### Crystals that contain aluminium, calculated longitudinal speed of sound, elastic constant C11, elastic constant C12 and elastic constant C33

For 12 crystals that contain aluminium, the longitudinal speed of sound, elastic constant C11, elastic constant C12 and elastic constant C33 were computed at the r2SCAN level in the unnamed plane-wave code and are listed here.

```
crystal      structure  longitudinal speed of sound (km/s)  C11 (GPa)  C12 (GPa)  C33 (GPa)
AlGa3In2Sb6       P3m1                                 4.0      88.83      32.73      106.8
ZnAlSbSe           R3m                                 4.6      99.60      34.24      114.8
ZnAlInSe4          I-4                                 3.8      59.06      35.17       59.4
ThAl4C4           I4/m                                 7.5     331.02      92.27      400.2
Ti3Ta3Al2          R32                                 4.9     215.92     110.56      192.1
Ti2NbAl5        P4/mmm                                 7.5     199.52     110.83      228.6
ScAl3O6            R-3                                 9.8     447.46     134.44      339.5
Ta3Al2W3           R32                                 4.9     344.47     145.31      341.2
TaAl5CuW        P4/mmm                                 6.1     242.11     155.13      312.0
LuAl3O6             R3                                 7.7     409.83     174.74      333.9
Sc2AlGaO6           R3                                 8.4     372.15     179.83      267.8
ScAlO3             R3c                                 9.2     402.79     181.47      264.0
```

- Crystals with a higher elastic constant C11 mostly had a higher longitudinal speed of sound as well, though not in every case.
- Comparing Ta3Al2W3 with Ti2NbAl5 gave an exception. Ta3Al2W3 had a higher elastic constant C11, 344.47 GPa against 199.52 GPa, and still a longitudinal speed of sound that was lower, 4.9 km/s against 7.5 km/s.
- Of the crystals in the table, ScAl3O6 had the highest longitudinal speed of sound (9.8 km/s) and ZnAlInSe4 the lowest longitudinal speed of sound (3.8 km/s).